This table holds calculated density of states near the Fermi level and maximum zone-centre phonon frequency without LO shift for 10 crystals that contain iridium. The calculations used HSE06 and were run in the unnamed code. The mean atomic mass in the table is not a result of the calculations. It follows from the formula of each crystal.

| crystal | mean atomic mass (u) | DOS within 0.2 eV of the Fermi level (states/eV per atom) | max. phonon at Γ, no LO shift (cm⁻¹) |
|---|---|---|---|
| Al2PtIr (Heusler) | 110.3 | 0.5 | 321.74 |
| TiIr3 (Cu3Au type) | 156.1 | 0.5 | 204.68 |
| TiIr (Pmma) | 120.0 | 0.4 | 273.59 |
| NbAl5Ir2 (I4/mmm) | 76.5 | 0.1 | 395.36 |
| Fe2IrSn (F-43m) | 105.7 | 0.5 | 250.69 |
| AlNiCuIr (Pmmm) | 85.4 | 0.3 | 365.88 |
| Al7Ir (Cmmm) | 47.6 | 0.3 | 389.81 |
| Ti5Ir3 (P4/mmm) | 102.0 | 0.3 | 364.83 |
| BaNiIr2 (R3m) | 145.1 | 0.6 | 235.49 |
| Al4GaIr5 (P4/mmm) | 113.9 | 0.2 | 450.94 |

At the top of the maximum zone-centre phonon frequency without LO shift range is Al4GaIr5 with 450.94 cm⁻¹, and at the bottom is TiIr3 with 204.68 cm⁻¹. Where the maximum zone-centre phonon frequency without LO shift is higher, the density of states near the Fermi level is mostly lower. The tendency does not hold for Al2PtIr and TiIr. With 321.74 cm⁻¹ against 273.59 cm⁻¹, Al2PtIr has the higher maximum zone-centre phonon frequency without LO shift, but its density of states near the Fermi level, 0.5 states/eV per atom, is higher than that of TiIr, 0.4 states/eV per atom. Averaged over the 5 crystals that contain aluminium, the maximum zone-centre phonon frequency without LO shift is 384.75 cm⁻¹. For the rest it is 265.86 cm⁻¹.